Using UPET 0.3.1 and PET-MAD-S 1.6, the minimum optical phonon frequency, Young's modulus, elastic constant C44 and maximum zone-centre phonon frequency without LO shift were calculated for 13 crystals that contain aluminium, as listed in the table below.

```
crystal,structure,min. optical phonon at Γ (cm⁻¹),Young's modulus (GPa),C44 (GPa),"max. phonon at Γ, no LO shift (cm⁻¹)"
Al2In3As2P3,R3m,37.0,83.70,29,439.1
AlIn5As6,P-4m2,40.3,69.12,36,350.4
AlGa3Bi4,P-43m,41.4,59.30,31,276.7
AlGa3Sb2P2,P3m1,42.7,92.21,31,427.1
NaAlSeS,R3m,61.5,28.66,5,607.0
AlB4As5,R3m,71.4,207.71,78,672.6
Al2Ga5N7,R-3m,79.9,401.35,139,749.4
Al3AsP2,P3m1,80.2,112.16,40,440.3
AlCuO2,P6_3/mmc,84.3,237.75,49,831.0
AlB6P7,R3m,87.2,280.69,102,791.0
VAl5,R-3c,160.3,173.52,85,404.0
AlF3,ReO3 type,207.6,192.39,51,668.0
MgAl,P4/mmm,210.7,89.66,35,295.7
```

A higher Young's modulus tends to come with a higher elastic constant C44 in this table. AlCuO2 and VAl5 go against this: AlCuO2 has a Young's modulus of 237.75 GPa and VAl5 one of 173.52 GPa, but the elastic constant C44 is 49 GPa for AlCuO2 and 85 GPa for VAl5, so that of AlCuO2 is lower. Al2Ga5N7 has the highest elastic constant C44 in the table, at 139 GPa, and NaAlSeS the lowest, at 5 GPa.